Here we collect calculated effective hole mass and band gap for 8 crystals that contain magnesium. The calculations used HISS and were run in the unnamed plane-wave code. Before these calculations, the structures were relaxed with a different method, HSE06. No calculation was needed for the mean atomic mass, since it follows from the formula.

<table>
<tr><th>crystal</th><th>structure</th><th>mean atomic mass (u)</th><th>hole mass (mₑ)</th><th>band gap (eV)</th></tr>
<tr><td>Mg2CdHgTe4</td><td>P3m1</td><td>109.00</td><td>0.277</td><td>1.6</td></tr>
<tr><td>Sr2MgSb2</td><td>Cmc2_1</td><td>88.61</td><td>0.476</td><td>1.6</td></tr>
<tr><td>MgHgTe2</td><td>I-42d</td><td>120.02</td><td>0.287</td><td>1.9</td></tr>
<tr><td>MgMnW2O8</td><td>P2</td><td>47.91</td><td>2.164</td><td>4.0</td></tr>
<tr><td>Mg2V2O7</td><td>C2/m</td><td>23.86</td><td>2.338</td><td>4.8</td></tr>
<tr><td>MgWO4</td><td>P2/c</td><td>45.36</td><td>2.274</td><td>5.7</td></tr>
<tr><td>MgTiO3</td><td>R3c</td><td>24.03</td><td>2.225</td><td>6.0</td></tr>
<tr><td>La2MgHfO6</td><td>R-3</td><td>57.66</td><td>1.032</td><td>7.2</td></tr>
</table>

The effective hole mass ranges from 0.277 mₑ for Mg2CdHgTe4 to 2.338 mₑ for Mg2V2O7. Crystals with a higher mean atomic mass mostly have a smaller effective hole mass, though this is a tendency and not a strict rule. The trend does not hold for MgHgTe2 and Mg2CdHgTe4. The mean atomic mass is 120.02 u for MgHgTe2 and 109.00 u for Mg2CdHgTe4, while the effective hole mass is 0.287 mₑ and 0.277 mₑ respectively, so the effective hole mass of MgHgTe2 is larger.